Calculations with rev-vdW-DF2 in CP2K provided the minimum direct gap, lattice parameter a and formation energy for the 14 crystals of space group P3m1 that contain sulfur in the following table.

| crystal | minimum direct gap (eV) | a (Å) | formation energy (eV/atom) |
|---|---|---|---|
| W2SeS3 | 1.4 | 3.21 | -0.889 |
| PtSnS4 | 1.3 | 3.65 | -0.470 |
| W4Se5S3 | 1.1 | 3.26 | -0.706 |
| Mo4Se5S3 | 1.0 | 3.27 | -0.782 |
| Zn2Cd2SeS3 | 0.9 | 4.05 | -0.753 |
| WMoTeS3 | 0.9 | 3.28 | -0.754 |
| WMoSe3S | 0.9 | 3.28 | -0.699 |
| HfSn2Se3S3 | 0.8 | 3.77 | -0.739 |
| Cd5PbSe3S3 | 0.8 | 4.32 | -0.611 |
| W4TeSe4S3 | 0.6 | 3.29 | -0.614 |
| ZnHgS2 | 0.3 | 4.00 | -0.502 |
| In4Se3S | 0.2 | 4.03 | -0.532 |
| GaIn3Se2S2 | 0.2 | 3.92 | -0.553 |
| Cd5HgSe3S3 | 0.2 | 4.29 | -0.578 |

Where the minimum direct gap is larger, the lattice parameter a is in most cases smaller. Compared with GaIn3Se2S2, Cd5PbSe3S3 has the larger minimum direct gap (0.8 eV against 0.2 eV), but its lattice parameter a, 4.32 Å, is larger than the 3.92 Å of GaIn3Se2S2. Likewise, the pair of Zn2Cd2SeS3 and W4TeSe4S3 does not follow the pattern, since Zn2Cd2SeS3 has the larger minimum direct gap (0.9 eV against 0.6 eV) while its lattice parameter a (4.05 Å) is larger than that of W4TeSe4S3 (3.29 Å). Averaged over the 3 crystals that contain cadmium, the lattice parameter a is 4.22 Å, compared with 3.54 Å for the rest.